# Effective hole mass and minimum direct gap of crystals of space group Imm2

VASP calculations with rSCAN supplied the effective hole mass and minimum direct gap of the 9 crystals of space group Imm2 tabulated below. The crystal structures had been relaxed with PBEsol before these calculations. Being fixed by the formula, the mean atomic mass is listed for reference and was not calculated.

| crystal | hole mass (mₑ) | mean atomic mass (u) | minimum direct gap (eV) |
|---|---|---|---|
| MgZn2Cd2Te5 | 0.27 | 101.79 | 1.6 |
| Al2Ga3Sb5 | 0.12 | 87.19 | 0.9 |
| Ga2InAs2P | 0.13 | 72.51 | 0.8 |
| Al2Ga3As5 | 0.18 | 63.77 | 1.5 |
| CaTi2PbO6 | 1.37 | 43.90 | 2.3 |
| Al2Ga3P5 | 0.28 | 41.80 | 2.0 |
| Al5As2P3 | 0.32 | 37.77 | 1.8 |
| Si2GeSnO8 | 1.36 | 31.29 | 3.3 |
| CaMgTi2O6 | 0.99 | 25.61 | 2.8 |

- Between Al2Ga3Sb5, at 0.12 mₑ, and CaTi2PbO6, at 1.37 mₑ, lie all other effective hole masses of the table.
- In most cases, a crystal whose minimum direct gap is larger also has a larger effective hole mass.
- Al2Ga3Sb5 runs against this tendency: its minimum direct gap of 0.9 eV is larger than that of Ga2InAs2P (0.8 eV), yet its effective hole mass, 0.12 mₑ, is smaller than the 0.13 mₑ of Ga2InAs2P.
- Replacing one element by the next in its group lowers the effective hole mass at each step: Al2Ga3P5 0.28 mₑ, Al2Ga3As5 0.18 mₑ, Al2Ga3Sb5 0.12 mₑ.